## Calculated minimum direct gap and surface energy for films that contain selenium

The table below lists the minimum direct gap and surface energy of 11 films that contain selenium, all calculated with PBEsol in GPAW 26.7.0 with local orbitals.

| crystal | crystal structure | film | minimum direct gap (eV) | surface energy (J/m²) |
|---|---|---|---|---|
| Sn3Te2Se(10-10) | P-3m1 | 7.6 Å | 0.53 | 0.45 |
| HgSe(10-10) | wurtzite | 7.5 Å | 0.60 | 0.22 |
| PbSe(001) | rock salt | 18.5 Å | 0.71 | 0.31 |
| Pb6SeS5(10-10) | P-3m1 | 7.3 Å | 0.93 | 0.56 |
| GaCuSe2(110) | I-42d | 5.9 Å | 0.97 | 0.49 |
| Bi2Sb2Te5Se(010) | Cm | 4.3 Å | 1.20 | 0.38 |
| CdSe(10-10) | wurtzite | 7.4 Å | 1.38 | 0.37 |
| Sn2SeS(11-20) | R-3m | 4.1 Å | 1.42 | 0.30 |
| Cd2SeS(110) | P4/mmm | 5.5 Å | 1.59 | 0.37 |
| MgHgTeSe(11-20) | P3m1 | 4.4 Å | 2.20 | 0.27 |
| BeSe(110) | zinc blende | 7.3 Å | 4.25 | 0.80 |

The surface energy spans the range from 0.22 J/m² for HgSe(10-10) to 0.80 J/m² for BeSe(110). For this set of crystals there is no obvious connection between the minimum direct gap and the surface energy.